Using VASP 6.6.1 at the LAK level, we calculated the band gaps of 6 crystals of three elements. The results are tabulated below. The crystal structures were relaxed beforehand with r2SCAN+rVV10. Unlike the other columns, the mean atomic mass requires no calculation, as it is fixed by the formula.

| crystal | structure | mean atomic mass (u) | band gap (eV) |
|---|---|---|---|
| AlBN2 | P3m1 | 16.5 | 2.65 |
| GaB5N6 | P-62m | 17.3 | 4.12 |
| GeSb2S4 | R3m | 63.5 | 0.42 |
| GeSb2Se4 | R3m | 90.3 | 0.31 |
| WMo3Se8 | Imm2 | 92.0 | 1.09 |
| GeSb2Te4 | R3m | 118.1 | 0.21 |

GaB5N6 tops the table for band gap with 4.12 eV, while GeSb2Te4 comes last with 0.21 eV. As a rule, though not in every case, the mean atomic mass is lower where the band gap is larger. The tendency does not hold for GaB5N6 and AlBN2. The band gap is 4.12 eV for GaB5N6 and 2.65 eV for AlBN2, while the mean atomic mass is 17.3 u and 16.5 u respectively, so the mean atomic mass of GaB5N6 is higher. Averaged over the 3 crystals that contain germanium, the band gap is 0.31 eV. The remaining crystals average 2.62 eV. The band gap decreases at each step along GeSb2S4 0.42 eV, GeSb2Se4 0.31 eV, GeSb2Te4 0.21 eV, in which a single element is replaced by the next one down its group.